Comparing films with (11-20) faces by ionisation energy and electron affinity

The table below lists the ionisation energy and electron affinity of 11 films with (11-20) faces, all calculated with LDA in CP2K. These calculations start from structures that had already been relaxed with another method, r2SCAN.

```
crystal            crystal structure             film  ionisation energy (eV)  electron affinity (eV)
GaInF6(11-20)                    R-3            7.8 Å                   10.01                    6.77
CdHClO(11-20)                 P6_3mc            5.5 Å                    7.52                    4.80
GaAlP2(11-20)                   P3m1            3.8 Å                    6.01                    4.02
ZnCdHgTe3(11-20)                P3m1            9.0 Å                    5.32                    4.09
Al2InBP4(11-20)                 P3m1            9.4 Å                    5.15                    4.25
TiSi3C4(11-20)                  P3m1            6.3 Å                    4.99                    3.98
MgS2(11-20)                     R-3m            9.8 Å                    4.99                    4.19
SiSn(11-20)                 wurtzite  8.4 Å, H-capped                    4.80                    3.28
La2SO2(11-20)                  P-3m1            4.0 Å                    4.76                    2.13
Cs3K2AgSb2(11-20)               R-3m            9.3 Å                    2.79                    2.74
NaMoO2(11-20)                   R-3m            5.6 Å                    2.49                    2.43
```

Crystals with a larger electron affinity tend to have a higher ionisation energy as well, though not in every case. Al2InBP4(11-20) and GaAlP2(11-20) go against this trend. Al2InBP4(11-20) has the larger electron affinity (4.25 eV against 4.02 eV), yet its ionisation energy is lower, at 5.15 eV against 6.01 eV. No crystal in the table exceeds the electron affinity of GaInF6(11-20), at 6.77 eV, and none falls below that of La2SO2(11-20), at 2.13 eV.